Calculated work function and density of states near the Fermi level for films that contain aluminium

The table below lists the work function and density of states near the Fermi level of 8 films that contain aluminium, all calculated with PBEsol in SIESTA 5.4.2. The atomic positions and cell shapes come from an earlier relaxation with PBE, a different method from the one used for the values themselves.

| crystal | crystal structure | film | work function (eV) | DOS within 0.2 eV of the Fermi level (states/eV per atom) |
|---|---|---|---|---|
| Ba3Al3SiGe2(10-10) | R32 | 6.6 Å | 2.806 | 0.383 |
| Al2NiCu(110) | P4/mmm | 6.2 Å | 4.645 | 0.425 |
| AlRh(110) | CsCl type | 4.2 Å | 4.731 | 0.577 |
| AlGa2Co3(110) | – | 12 Å, Al at the surface | 4.759 | 0.608 |
| TiNbAl6(010) | C2/m | 9.6 Å | 4.131 | 0.609 |
| Ti4Al2CN(10-10) | P-3m1 | 5.3 Å | 3.874 | 0.812 |
| TiAl(11-20) | WC type | 8.6 Å | 3.058 | 0.911 |
| AlFe(110) | CsCl type | 6.1 Å | 4.609 | 1.281 |

Among these crystals, no consistent link between the work function and the density of states near the Fermi level stands out.